Calculated values of volume per atom, band gap on the k-point mesh and maximum atomic spin moment are tabulated for 9 crystals of space group C2/c. The method is PBE+U and the program VASP. Zero stands for any gap under 0.1 eV.

```
crystal    volume per atom (Å³)  gap on the k-point mesh (eV)  max. spin moment of an atom (μB)
Gd2SCl4                    24.4                           3.3                              6.86
CaV2Al2O7                  14.0                           2.5                              1.88
LiV2F7                     12.1                           2.2                              1.91
RbNaFeO2                   16.8                           1.7                              3.69
CrAgMo2O8                  11.9                           1.4                              2.91
NaMn2PbF9                  14.2                           1.1                              3.88
FeNiAg2O4                  11.5                           0.0                              4.24
TiNi2O5                    10.3                           0.0                              1.47
LiNiMo2O8                  11.2                           0.0                              1.82
```

Crystals with a larger volume per atom mostly have a larger band gap on the k-point mesh as well. Compare RbNaFeO2 with CaV2Al2O7: the volume per atom is 16.8 Å³ and 14.0 Å³ respectively, so RbNaFeO2 has the larger volume per atom, yet its band gap on the k-point mesh is smaller (1.7 eV against 2.5 eV).

NaMn2PbF9 and LiV2F7 are a further exception. NaMn2PbF9 has the larger volume per atom (14.2 Å³ against 12.1 Å³), yet its band gap on the k-point mesh of 1.1 eV is smaller than that of LiV2F7, which is 2.2 eV. Splitting the table, the 3 crystals that contain nickel average 0.0 eV in band gap on the k-point mesh, while the others average 2.0 eV. The volume per atom hardly differs between CaV2Al2O7 and NaMn2PbF9 (14.0 Å³, 14.2 Å³), while the band gap on the k-point mesh does: 2.5 eV against 1.1 eV.

These results say nothing about whether every crystal listed can actually be made. Some of them exist only on paper.